The table lists 8 crystals of space group P3m1. For each, it gives the longitudinal speed of sound, minimum direct gap and elastic constant C33. The values were calculated with r2SCAN in VASP 6.6.1.

```
crystal     longitudinal speed of sound (km/s)  minimum direct gap (eV)  C33 (GPa)
Ga2InN3                                  6.598                      0.8      357.6
Ga5BAs6                                  5.264                      0.2      175.2
AlGa5As6                                 5.227                      1.1      156.1
Al2InAs3                                 5.225                      1.4      139.7
AlInSbP                                  4.832                      0.4      131.6
Al3BiSbAs                                4.562                      0.3      116.0
MgBeHg2Te4                               3.182                      0.6       86.8
Cd2TeS                                   3.575                      0.5       80.2
```

The largest minimum direct gap belonged to Al2InAs3. It came to 1.4 eV. The smallest belonged to Ga5BAs6, at 0.2 eV. We looked for a link between elastic constant C33 and minimum direct gap. The table showed none that was clear.